Computed effective electron mass and band gap across crystals of two elements

The following table gives effective electron mass and band gap for each of 9 crystals of two elements, as calculated at the PBEsol+SOC level in Elk. The geometries were taken from an earlier relaxation with PBEsol.

```
crystal,structure,electron mass (mₑ),band gap (eV)
TiC,zinc blende,0.5,0.3
Li2Se,antifluorite,0.4,2.7
RbCl,CsCl type,0.4,4.9
K2Se,antifluorite,0.3,2.0
Rb2Se,antifluorite,0.3,1.7
SiC,zinc blende,0.3,1.2
NaI,rock salt,0.3,3.3
Na2Se,antifluorite,0.2,1.9
SnC,zinc blende,0.1,0.8
```

Of all entries, TiC shows the smallest band gap, 0.3 eV, and RbCl the largest, 4.9 eV. For these crystals, knowing the band gap says little about the effective electron mass. For Li2Se 2.7 eV, Na2Se 1.9 eV, K2Se 2.0 eV, Rb2Se 1.7 eV, where a single element is exchanged for heavier members of its group, the band gap shows no steady trend. The 3 crystals that contain carbon have a mean band gap of 0.8 eV, the others one of 2.8 eV.